For 12 crystals that contain tin I computed the minimum direct gaps with PBEsol+D3(BJ). The calculations were carried out in GPAW 26.7.0, and the table summarizes the results. All calculations start from structures that I relaxed previously with PBE+D3(BJ). The mean atomic mass column requires no calculation, as it is determined by the formula of each crystal.

\begin{tabular}{lrr}
\hline
crystal & mean atomic mass (u) & minimum direct gap (eV) \\
\hline
SnO (Cmc2\_1) & 67 & 1.45 \\
Ca2CdSnCl8 (P4mm) & 50 & 2.28 \\
SnSeS (P2\_1/m) & 77 & 0.84 \\
ZnSnO2 (Pmm2) & 54 & 1.26 \\
SnSe2 (CdI2 type) & 92 & 0.73 \\
SnO (Pmn2\_1) & 67 & 1.78 \\
SnPbSbP (R3m) & 120 & 0.63 \\
SnSeS (P6\_3mc) & 77 & 0.87 \\
CdSn3O4 (P4mm) & 67 & 1.15 \\
ZnCdSnO3 (P4mm) & 57 & 0.93 \\
ZnSnO2 (P4mm) & 54 & 1.77 \\
SnPbP2 (R3m) & 97 & 0.63 \\
\hline
\end{tabular}

The mean minimum direct gap is 0.81 eV among the 3 crystals that contain selenium and 1.32 eV among those that do not. Crystals with a larger minimum direct gap tend to have a lower mean atomic mass, although the trend is not strict. I find a departure from this tendency in SnO (Pmn2_1) and ZnSnO2 (Pmm2). The minimum direct gap is 1.78 eV for SnO (Pmn2_1) and 1.26 eV for ZnSnO2 (Pmm2), so it is larger for SnO (Pmn2_1), yet the mean atomic mass of SnO (Pmn2_1), 67 u, is higher than the 54 u of ZnSnO2 (Pmm2).